Results for crystals that contain scandium: band gap and effective electron mass

This table holds calculated band gap and effective electron mass for 11 crystals that contain scandium. The calculations were done in the unnamed plane-wave code at the r2SCAN level. The calculations used structures that had first been relaxed with PBEsol. One column, the mean atomic mass, comes from the formula rather than from the calculations.

<table>
<tr><th>crystal</th><th>band gap (eV)</th><th>mean atomic mass (u)</th><th>electron mass (mₑ)</th></tr>
<tr><td>YScInN3 (P3m1)</td><td>1.577</td><td>48.5</td><td>0.49</td></tr>
<tr><td>ScInN2 (R-3m)</td><td>2.314</td><td>46.9</td><td>0.73</td></tr>
<tr><td>ScAlGaN3 (P3m1)</td><td>3.019</td><td>30.6</td><td>0.26</td></tr>
<tr><td>Sc2AlGaSiO8 (Cm)</td><td>4.239</td><td>26.4</td><td>1.14</td></tr>
<tr><td>KScZr2O6 (Amm2)</td><td>3.982</td><td>36.2</td><td>1.56</td></tr>
<tr><td>YSc2GaSiO8 (Cm)</td><td>3.947</td><td>31.1</td><td>0.71</td></tr>
<tr><td>LaScAl2O6 (P4/nbm)</td><td>3.258</td><td>33.4</td><td>0.83</td></tr>
<tr><td>ScGaO3 (C2/m)</td><td>4.185</td><td>32.5</td><td>0.46</td></tr>
<tr><td>Y2ScInN4 (C2/m)</td><td>1.337</td><td>49.2</td><td>0.39</td></tr>
<tr><td>ScInO3 (R3c)</td><td>3.499</td><td>41.6</td><td>0.40</td></tr>
<tr><td>Sc3InN4 (C2/m)</td><td>1.367</td><td>38.2</td><td>0.47</td></tr>
</table>

No crystal in the table exceeds the band gap of Sc2AlGaSiO8, which is 4.239 eV, and none falls below that of Y2ScInN4, which is 1.337 eV. In most cases, the crystals with a higher mean atomic mass are those with a smaller band gap. Compare KScZr2O6 with ScAlGaN3. The mean atomic mass of KScZr2O6 is higher (36.2 u against 30.6 u), while its band gap is larger (3.982 eV against 3.019 eV), contrary to the tendency. Likewise, ScInN2 does not follow the tendency when set beside Sc3InN4. Although ScInN2 has a higher mean atomic mass than Sc3InN4 (46.9 u and 38.2 u), its band gap is larger, at 2.314 eV against 1.367 eV for Sc3InN4. If we separate the 6 crystals that contain oxygen from the rest, their mean band gap is 3.852 eV, against 1.923 eV for the rest.